# Minimum direct gap and formation energy across crystals that contain tellurium

In this section we look at 10 crystals that contain tellurium, whose minimum direct gap and formation energy were calculated with PBEsol in VASP and are given in the table below. The column for the mean atomic mass requires no calculation, as it is given by the formula of each crystal.

| crystal | structure | minimum direct gap (eV) | mean atomic mass (u) | formation energy (eV/atom) |
|---|---|---|---|---|
| Nb2Te2O9 | Fdd2 | 2.97 | 45 | -1.953 |
| Mg8Te7Se | Pmm2 | 2.13 | 73 | -0.864 |
| LiGaTe2 | I-42d | 1.73 | 83 | -0.579 |
| GaInTeS | Pmn2_1 | 0.98 | 86 | -0.361 |
| AlInHgTe4 | I-4 | 0.96 | 122 | -0.300 |
| NaTlSb2Te4 | C2/m | 0.69 | 123 | -0.320 |
| Pb8Te4Se3S | C2/m | 0.40 | 152 | -0.449 |
| Pb5Te4S | I4/mmm | 0.29 | 158 | -0.376 |
| ZnBeCd4Te4Se2 | P3m1 | 0.26 | 99 | -0.376 |
| Ga5CuTe8 | P-42m | 0.19 | 102 | -0.261 |

We can see a general tendency here: where the formation energy is higher, the minimum direct gap is mostly smaller. Looking closely, AlInHgTe4 and ZnBeCd4Te4Se2 do not fit the pattern. The formation energy is -0.300 eV/atom for AlInHgTe4 and -0.376 eV/atom for ZnBeCd4Te4Se2, while the minimum direct gap is 0.96 eV for AlInHgTe4 and 0.26 eV for ZnBeCd4Te4Se2, so the minimum direct gap of AlInHgTe4 is larger. Of the crystals in the table, Ga5CuTe8 has the highest formation energy, -0.261 eV/atom, and Nb2Te2O9 the lowest, -1.953 eV/atom.